Here are the bulk modulus, density and Debye temperature for 17 crystals of space group R3m. All values were calculated with MACE-MPA-0, using MACE.

| crystal | bulk modulus (GPa) | density (g/cm³) | elastic Debye temperature (K) |
|---|---|---|---|
| Ta2Co9W | 242.52 | 12.42 | 440.26 |
| HfVCN | 244.87 | 10.06 | 549.48 |
| NiCu2Ru | 176.33 | 9.62 | 395.99 |
| PtPbTeS | 55.87 | 9.59 | 116.04 |
| VWC2 | 195.56 | 9.14 | 275.38 |
| Cd2Pb3SeS4 | 53.31 | 7.01 | 181.14 |
| Ge9Pb | 62.94 | 5.72 | 261.76 |
| Ge2TeSe | 30.08 | 5.65 | 167.60 |
| SrEuTeSe | 39.02 | 5.59 | 218.90 |
| In4CdAs4Se | 49.89 | 5.29 | 202.59 |
| CaZrPI | 42.87 | 4.77 | 258.42 |
| Zn3Be2Se4S | 64.87 | 4.53 | 315.87 |
| Al6InSb5P2 | 58.05 | 4.06 | 269.88 |
| MgSnAsP | 47.04 | 3.83 | 212.05 |
| ZnAlPSe | 74.62 | 3.81 | 347.21 |
| Al4Sb3As3P4 | 43.05 | 3.77 | 235.91 |
| Sc3PO7 | 112.30 | 3.11 | 465.92 |

Crystals with a higher bulk modulus mostly have a higher Debye temperature as well. This does not hold for PtPbTeS and SrEuTeSe. Although PtPbTeS has a higher bulk modulus, 55.87 GPa against 39.02 GPa, its Debye temperature of 116.04 K is lower than the 218.90 K of SrEuTeSe. Cd2Pb3SeS4 and CaZrPI go against the tendency as well: Cd2Pb3SeS4 has the higher bulk modulus (53.31 GPa against 42.87 GPa), yet its Debye temperature of 181.14 K is lower than the 258.42 K of CaZrPI. On average, the bulk modulus is 51.97 GPa for the 6 crystals that contain selenium and 116.49 GPa for the remaining ones.